The band gap and mean nearest-neighbour distance given here for 16 sheets that contain aluminium were obtained by calculation, using PBEsol as implemented in Quantum ESPRESSO.

<table>
<tr><th>crystal</th><th>band gap (eV)</th><th>mean nearest-neighbour distance (Å)</th></tr>
<tr><td>ScAlO3</td><td>2.3</td><td>1.9012</td></tr>
<tr><td>AlS</td><td>2.0</td><td>2.3131</td></tr>
<tr><td>Al2TeSe</td><td>1.8</td><td>2.5161</td></tr>
<tr><td>NaAlI4</td><td>1.8</td><td>2.8045</td></tr>
<tr><td>AlBP2</td><td>1.6</td><td>1.9621</td></tr>
<tr><td>AlGaO3</td><td>1.6</td><td>1.8231</td></tr>
<tr><td>AlBAs2</td><td>1.4</td><td>2.0564</td></tr>
<tr><td>Al4TeSeS2</td><td>1.3</td><td>2.3761</td></tr>
<tr><td>AlBCO</td><td>1.2</td><td>1.7072</td></tr>
<tr><td>AlInO3</td><td>0.7</td><td>1.9647</td></tr>
<tr><td>NbAlAs2Br2</td><td>0.5</td><td>2.5231</td></tr>
<tr><td>NbAlAs2I2</td><td>0.5</td><td>2.5950</td></tr>
<tr><td>Al2PBr</td><td>0.5</td><td>2.4647</td></tr>
<tr><td>Al4TeSeSO</td><td>0.3</td><td>2.1947</td></tr>
<tr><td>NbAlAs2Cl2</td><td>0.1</td><td>2.4184</td></tr>
<tr><td>Al4TeSeO2</td><td>0.0</td><td>2.0176</td></tr>
</table>

The band gap ranges from 0.0 eV for Al4TeSeO2 to 2.3 eV for ScAlO3. The mean nearest-neighbour distance does not follow the band gap in any clear way here. If the table is split into the 3 crystals that contain niobium and the rest, the mean band gap is 0.4 eV for the first group and 1.3 eV for the second.